For this exercise we computed the mean nearest-neighbour distance and maximum zone-centre phonon frequency without LO shift of 7 crystals of two elements with PBE, using VASP 6.6.1, and collected the results in the following table. Keep in mind that the mean atomic mass needs no calculation at all: the formula alone determines it.

| crystal | structure | mean atomic mass (u) | mean nearest-neighbour distance (Å) | max. phonon at Γ, no LO shift (cm⁻¹) |
|---|---|---|---|---|
| TlCl | Cmcm | 119.9 | 3.00 | 100.07 |
| SiSn | P3m1 | 73.4 | 2.54 | 434.92 |
| WN2 | P6_3/mmc | 70.6 | 1.64 | 1092.73 |
| NbC | P6_3mc | 52.5 | 2.12 | 642.82 |
| AlGa | P4/mmm | 48.4 | 2.88 | 233.01 |
| GeO2 | P6_222 | 34.9 | 1.75 | 974.26 |
| BeCl2 | P3_121 | 26.6 | 2.04 | 582.55 |

On the whole, the mean nearest-neighbour distance falls as the maximum zone-centre phonon frequency without LO shift rises: where the maximum zone-centre phonon frequency without LO shift is higher, the mean nearest-neighbour distance is usually smaller. Not every pair follows the trend. Compare NbC and BeCl2: the maximum zone-centre phonon frequency without LO shift is 642.82 cm⁻¹ for NbC and 582.55 cm⁻¹ for BeCl2, while the mean nearest-neighbour distance is 2.12 Å and 2.04 Å, so here the mean nearest-neighbour distance is larger for the crystal whose maximum zone-centre phonon frequency without LO shift is higher.